For 10 crystals of space group P-4m2, the table gives the effective hole mass and static permittivity obtained from PBE calculations in VASP 6.6.1.

| crystal | hole mass (mₑ) | static relative permittivity |
|---|---|---|
| RbScCdN2 | 1.63 | 16 |
| RbMgScN2 | 1.57 | 12 |
| GaAlN2 | 0.50 | 10 |
| SiGeC6 | 0.42 | 9 |
| GeSnC14 | 0.37 | 8 |
| MgZnSe2 | 0.36 | 9 |
| Be2TeS | 0.33 | 9 |
| Zn2SeS | 0.30 | 10 |
| Al2AsP | 0.29 | 11 |
| MgZnTe2 | 0.29 | 10 |

At 16, the static permittivity of RbScCdN2 is the highest in the set. That of GeSnC14, 8, is the lowest. In this table, the effective hole mass and the static permittivity show no clear relation.